**Table of Poisson's ratio, formation energy and density for crystals that contain germanium**

The table lists the Poisson's ratio, formation energy and density of 9 crystals that contain germanium, all calculated with SevenNet-l3i5 in SevenNet 0.13.0.

| crystal | structure | Poisson's ratio | formation energy (eV/atom) | density (g/cm³) |
|---|---|---|---|---|
| Si7Ge5 | P3m1 | 0.2857 | 0.01 | 3.6 |
| SiGe | P3m1 | 0.2907 | 0.01 | 3.8 |
| Na2ZnGeO4 | C2/m | 0.2809 | -1.62 | 4.7 |
| Cd4SiGe3As4P4 | P1 | 0.3354 | -0.12 | 4.8 |
| MgZnGeO4 | Imma | 0.2974 | -1.91 | 5.1 |
| GeSn | wurtzite | 0.3648 | 0.01 | 5.5 |
| LuYGe2O7 | C2 | 0.3339 | -2.63 | 5.6 |
| V4Co4Si3Ge | P-43m | 0.4125 | -0.40 | 6.1 |
| Fe2SiGe3 | I4mm | 0.3610 | -0.15 | 7.1 |

Where the Poisson's ratio is higher, the density tends to be higher too. Si7Ge5 and Na2ZnGeO4 break the tendency. The Poisson's ratio is higher for Si7Ge5 (0.2857, against 0.2809), while the density is lower for Si7Ge5 (3.6 g/cm³, against 4.7 g/cm³). With a Poisson's ratio of 0.3648 for GeSn and 0.3610 for Fe2SiGe3, the two are close. Their density is not: 5.5 g/cm³ and 7.1 g/cm³.